**Films with (001) faces: surface energy and density of states near the Fermi level**

Calculated values of surface energy and density of states near the Fermi level are given below for 8 films with (001) faces. All calculations used r2SCAN and were run in GPAW.

```
crystal     crystal structure    film  surface energy (J/m²)  DOS within 0.2 eV of the Fermi level (states/eV per atom)
HfN(001)            rock salt  13.5 Å                    1.6                                                       0.26
TaC(001)            rock salt   4.4 Å                    1.8                                                       0.34
CaAg(001)                Cmcm   4.6 Å                    0.7                                                       0.35
YSe(001)            rock salt   5.7 Å                    0.4                                                       0.38
NiSi(001)               P2_13   4.5 Å                    1.0                                                       0.39
Ge(001)                 Pm-3m  13.5 Å                    0.5                                                       0.56
HfGe2(001)               Cmcm   3.8 Å                    1.3                                                       0.60
TaAg(001)              P4/nmm  12.1 Å                    4.1                                                       1.09
```

For this set of crystals, knowing the surface energy gives little guide to the density of states near the Fermi level. For density of states near the Fermi level, the extremes are TaAg(001) at 1.09 states/eV per atom and HfN(001) at 0.26 states/eV per atom, the former being the highest and the latter the lowest in the table.